### Crystals of two elements: calculated electron–phonon coupling constant and Poisson's ratio

We report the electron–phonon coupling constant and Poisson's ratio of 16 crystals of two elements, calculated at the r2SCAN level with the unnamed plane-wave code.

| crystal | structure | electron–phonon coupling λ | Poisson's ratio |
|---|---|---|---|
| V2Mo | cubic Laves | 0.371 | 0.34 |
| InP | rock salt | 1.364 | 0.29 |
| LiAg | CsCl type | 0.402 | 0.36 |
| Ta2Ni | I4/mcm | 0.552 | 0.31 |
| NiMo3 | Cu3Au type | 0.599 | 0.36 |
| Ti2N | rutile | 0.375 | 0.26 |
| LiMg | CsCl type | 0.316 | 0.22 |
| LaMg2 | cubic Laves | 0.542 | 0.26 |
| NbMo | Cmmm | 0.338 | 0.36 |
| WSi2 | I4/mmm | 0.075 | 0.15 |
| PtSn2 | fluorite | 0.338 | 0.38 |
| CuPd | CsCl type | 0.096 | 0.37 |
| ScAl | CsCl type | 0.181 | 0.26 |
| Nb2C | CdI2 type | 0.207 | 0.31 |
| ScSe | NiAs type | 0.351 | 0.25 |
| TiW2 | CdI2 type | 0.447 | 0.34 |

We find no clear connection between the electron–phonon coupling constant and the Poisson's ratio in this set. The 3 crystals that contain molybdenum have a mean Poisson's ratio of 0.35, compared with 0.29 for the rest. The Poisson's ratio is highest for PtSn2 (0.38) and lowest for WSi2 (0.15).